Crystals that contain antimony: density and mean nearest-neighbour distance

For 9 crystals that contain antimony we have calculated the density and mean nearest-neighbour distance with PBE, using SIESTA, and the results are collected in the following table. The mean atomic mass listed in the table follows from the formula of each crystal and does not depend on the calculations.

\begin{tabular}{lrrr}
\hline
crystal & density (g/cm³) & mean nearest-neighbour distance (Å) & mean atomic mass (u) \\
\hline
Al6Sb3AsP2 (Pmm2) & 3.53 & 2.514 & 55.34 \\
Ca2Hg2SbAs (P4mm) & 6.08 & 2.860 & 113.00 \\
AlIn2Sb2P (I-4m2) & 4.71 & 2.674 & 88.52 \\
In2BSb2P (I-4m2) & 5.27 & 2.507 & 85.82 \\
AgSb (P4/mmm) & 8.22 & 3.173 & 114.81 \\
In4SbAs2P (Cm) & 5.12 & 2.671 & 95.23 \\
Ga4SbP3 (Amm2) & 4.38 & 2.433 & 61.70 \\
Ba2TaSbO6 (R-3) & 7.04 & 2.194 & 67.34 \\
In2Bi3Sb (P-6m2) & 8.27 & 3.190 & 163.06 \\
\hline
\end{tabular}

In most cases, a crystal with a larger mean nearest-neighbour distance also has a higher mean atomic mass, though this should be read as a tendency rather than a strict rule. Looking closely, Al6Sb3AsP2 and Ba2TaSbO6 do not fit the pattern. The mean nearest-neighbour distance is 2.514 Å for Al6Sb3AsP2 and 2.194 Å for Ba2TaSbO6, while the mean atomic mass is 55.34 u for Al6Sb3AsP2 and 67.34 u for Ba2TaSbO6, so the mean atomic mass of Al6Sb3AsP2 is lower.